The table lists minimum optical phonon frequency and formation energy for 11 crystals that contain hafnium. All values were obtained from SevenNet-0+D3(BJ) calculations in SevenNet.

```
crystal            min. optical phonon at Γ (cm⁻¹)  formation energy (eV/atom)
ZrHf4S10 (C2/m)                                 51                       -1.68
ZrHf2TiS8 (P2/m)                                31                       -1.58
Y4HfGe3O14 (R-3m)                               32                       -2.96
Sr2ZrHfO6 (Pmm2)                                44                       -3.40
ZrHfO4 (I4_1/a)                                 39                       -3.51
Hf3Se2S4 (P-3m1)                                22                       -1.59
CaHf2SnO6 (Amm2)                               -90                       -3.02
HfSi2GeO8 (I-4m2)                             -111                       -2.61
Zr3HfS8 (P-43m)                                 75                       -1.55
HfTi2Pb3O9 (Cmmm)                             -176                       -2.47
ZrHfGeSnO8 (I-4)                                40                       -2.64
```

Formation energies range from -3.51 eV/atom for ZrHfO4 to -1.55 eV/atom for Zr3HfS8. Across these crystals, minimum optical phonon frequency does not follow formation energy in any evident way.

Imaginary phonon frequencies appear in the table with a negative sign, and they mark the structure as not stable in this form. As with any such calculation, the results leave open whether all of these crystals can be made. Several exist only on paper.